Calculations with r2SCAN, run in the unnamed plane-wave code, supply the Young's modulus and bulk modulus of the 14 crystals of space group P4/mmm in the table.

| crystal | Young's modulus (GPa) | bulk modulus (GPa) |
|---|---|---|
| Ti3NbN4 | 458.30 | 303 |
| SrGe2PbO6 | 314.79 | 193 |
| Na2TaNbO6 | 294.95 | 206 |
| BaCaSn2O6 | 238.91 | 164 |
| TiTa3Ru2 | 208.24 | 225 |
| Al8CoCuRu2 | 187.54 | 128 |
| CoRuSi4 | 186.48 | 195 |
| VAu3 | 108.17 | 144 |
| YScCu2 | 100.56 | 83 |
| Cd2SeS | 93.63 | 76 |
| ThSc | 76.27 | 54 |
| LaMg7 | 62.62 | 38 |
| Li2MgHg | 48.64 | 33 |
| Na2HgSI | 24.92 | 23 |

The bulk modulus ranges from 23 GPa for Na2HgSI to 303 GPa for Ti3NbN4. A higher bulk modulus usually goes with a higher Young's modulus, although the trend is not strict. TiTa3Ru2 and SrGe2PbO6 run against this trend: TiTa3Ru2 has the higher bulk modulus (225 GPa against 193 GPa), yet its Young's modulus is lower, 208.24 GPa against 314.79 GPa. The comparison of CoRuSi4 with BaCaSn2O6 gives a further counterexample. Here CoRuSi4 has the higher bulk modulus (195 GPa against 164 GPa), and its Young's modulus nonetheless is lower (186.48 GPa against 238.91 GPa).